The 6 point defects in crystals that contain silicon in the table below are compared by their maximum atomic spin moment, distance to the site's neighbours, change in volume per atom and maximum gap near the Fermi level, which were computed with the unnamed plane-wave code at the PBE level.

```
crystal      crystal structure                      defect  max. spin moment of an atom (μB)  mean distance to neighbours (Å)  change in volume (%)  max. gap near the Fermi level (eV)
Si3GeO8                   Immm  Fe-doped, cell of 36 atoms                              1.46                           1.8758                 1.022                                 0.6
Y2Si2O7                   C2/m                    12.5% Ga                              0.26                           1.8353                 1.847                                 4.7
Si2GeO6                     C2                      25% Ga                              0.18                           1.8457                 3.786                                 4.0
SiO2                    P3_121                    16.7% Al                              0.18                           1.7442                 6.901                                 5.1
TiSiC2                      Cm  As-doped, cell of 40 atoms                              0.09                           2.3288                 3.274                                 0.5
In4SiGe3O14               R-3m  Ga-doped, cell of 44 atoms                              0.07                           2.0020                 0.808                                 1.1
```

There is a tendency in the table for a larger maximum gap near the Fermi level to go together with a smaller distance to the site's neighbours, even if not every crystal fits it. One exception can be seen when comparing Ga-doped In4SiGe3O14 with Fe-doped Si3GeO8. Although Ga-doped In4SiGe3O14 has the larger maximum gap near the Fermi level (1.1 eV against 0.6 eV), its distance to the site's neighbours of 2.0020 Å is larger than that of Fe-doped Si3GeO8, which is 1.8758 Å. At 2.3288 Å, the distance to the site's neighbours of As-doped TiSiC2 is the largest in the table, whereas SiO2 with 16.7% Al has the smallest distance to the site's neighbours, with 1.7442 Å.